Computed density and volume per atom of crystals that contain scandium

Here 8 crystals that contain scandium are listed with density and volume per atom. These values were calculated in UPET with PET-OMAD-S. No calculation enters the mean atomic mass. It is fixed by the composition.

| crystal | density (g/cm³) | volume per atom (Å³) | mean atomic mass (u) |
|---|---|---|---|
| ScAl7N8 (Cm) | 3.29 | 10.901 | 21.6 |
| YScB2N4 (P4/mmm) | 4.08 | 10.767 | 26.4 |
| Sc2Al3Ga3N8 (Pm) | 4.36 | 11.708 | 30.8 |
| ScTaS2 (P-6m2) | 6.24 | 19.293 | 72.5 |
| Sc3GaIn2N6 (C2/m) | 6.29 | 11.400 | 43.2 |
| ScInN2 (P-3m1) | 6.58 | 11.850 | 46.9 |
| La2ScIn9 (P-3m1) | 7.61 | 24.645 | 113.0 |
| ScNbPb2O6 (P4/mmm) | 8.09 | 13.306 | 64.8 |

Of the crystals in the table, ScNbPb2O6 has the highest density, at 8.09 g/cm³. The lowest density belongs to ScAl7N8, at 3.29 g/cm³. Where the density is higher, the mean atomic mass is usually higher too.

Compare ScInN2 with ScTaS2. The density of ScInN2 is higher: 6.58 g/cm³ against 6.24 g/cm³. The mean atomic mass of ScInN2 is lower: 46.9 u against 72.5 u. ScTaS2 is less dense than ScInN2 despite its heavier atoms. The reason is the volume per atom. It is 19.293 Å³ for ScTaS2 and 11.850 Å³ for ScInN2. Density equals the mean atomic mass divided by this volume. Averaged over the 5 crystals that contain nitrogen, the density is 4.92 g/cm³. Averaged over the others, it is 7.31 g/cm³.